We calculated the density of states near the Fermi level, volume per atom and formation energy of 11 crystals of three elements with vdW-DF-cx, using SIESTA 5.4.2, and list them in the table. The mean atomic mass needs no calculation of the crystal, since it follows from the formula alone.

| crystal | mean atomic mass (u) | DOS within 0.2 eV of the Fermi level (states/eV per atom) | volume per atom (Å³) | formation energy (eV/atom) |
|---|---|---|---|---|
| CsNbSe3 (cubic perovskite) | 92.55 | 0.5 | 27.207 | -0.9527 |
| WSnTe4 (P-6m2) | 135.49 | 0.4 | 27.595 | 0.0378 |
| NiAuSn8 (C222) | 120.53 | 0.4 | 24.355 | -0.1017 |
| Zn2NiCu (Pmmm) | 63.25 | 0.4 | 11.976 | -0.2061 |
| MoSnSe4 (P-6m2) | 88.42 | 0.3 | 22.731 | -0.3137 |
| NbCr2N3 (Immm) | 39.82 | 0.3 | 9.354 | -1.0167 |
| HfTi3Si4 (Pm) | 54.30 | 0.3 | 15.354 | -0.8189 |
| Nb2PdS6 (C2/m) | 53.84 | 0.2 | 18.826 | -1.0417 |
| AlAuSe2 (R3m) | 95.47 | 0.2 | 25.731 | -0.2419 |
| Hf2TiSe6 (P-3m1) | 97.63 | 0.1 | 23.663 | -1.3239 |
| WMoO6 (P4/mmm) | 46.97 | 0.1 | 13.892 | -2.0892 |

On the whole, the formation energy is higher where the density of states near the Fermi level is higher, although the rule is not strict. CsNbSe3 and AlAuSe2 provide a counterexample. The density of states near the Fermi level of CsNbSe3 is higher (0.5 states/eV per atom against 0.2 states/eV per atom), but the formation energy of CsNbSe3 is lower (-0.9527 eV/atom against -0.2419 eV/atom). Among the crystals, 3 contain tin. Their formation energy averages -0.1259 eV/atom, while that of the others averages -0.9614 eV/atom.